**Crystals that contain nitrogen, calculated volume per atom, formation energy and minimum optical phonon frequency**

Below are calculated values of the volume per atom, formation energy and minimum optical phonon frequency for 13 crystals that contain nitrogen. The method throughout was MACE-MPA-0, run in MACE. Unlike the other columns, the mean atomic mass is not a computed quantity but follows from the formula.

```
crystal	mean atomic mass (u)	volume per atom (Å³)	formation energy (eV/atom)	min. optical phonon at Γ (cm⁻¹)
ScB4N5 (R3m)	15.8	7.415	-0.924	70
Si5PbN8 (R-3m)	32.8	9.639	-0.437	134
Co4Ni4CN (P4/mmm)	49.7	10.164	0.148	64
Fe4Co4CN (P4/mmm)	48.5	10.439	0.073	105
V2N (rutile)	38.6	10.807	-0.977	32
YAl2GaN4 (I4/mmm)	33.6	10.873	-0.800	-282
Sc6AlGaN8 (Pmm2)	29.9	10.905	-1.574	-88
Zr2TiNb2N5 (R-3m)	48.6	11.181	-1.432	66
Zr2HfN3 (P2_1/m)	67.2	12.048	-1.777	93
ScAl4InN6 (Cm)	29.3	12.073	-1.190	109
Ga3Fe3N4Cl4 (Imm2)	41.0	15.159	-0.260	60
ScIn3N4 (P-43m)	55.7	15.757	-0.358	111
BaCo2CN (Fmmm)	56.2	17.121	-0.102	-27
```

For minimum optical phonon frequency, the extremes are Si5PbN8 at 134 cm⁻¹ and YAl2GaN4 at −282 cm⁻¹, the former being the highest and the latter the lowest in the set. In this table there is no clear relation between volume per atom and minimum optical phonon frequency. YAl2GaN4 and Sc6AlGaN8 have almost the same volume per atom (10.873 Å³ and 10.905 Å³), yet their values of minimum optical phonon frequency differ clearly: −282 cm⁻¹ against −88 cm⁻¹. Mean minimum optical phonon frequency: −103 cm⁻¹ for the 3 crystals that contain gallium, 76 cm⁻¹ for all the others.

Imaginary phonon frequencies are shown in the table as negative values. Any such value means the structure is unstable in the form given.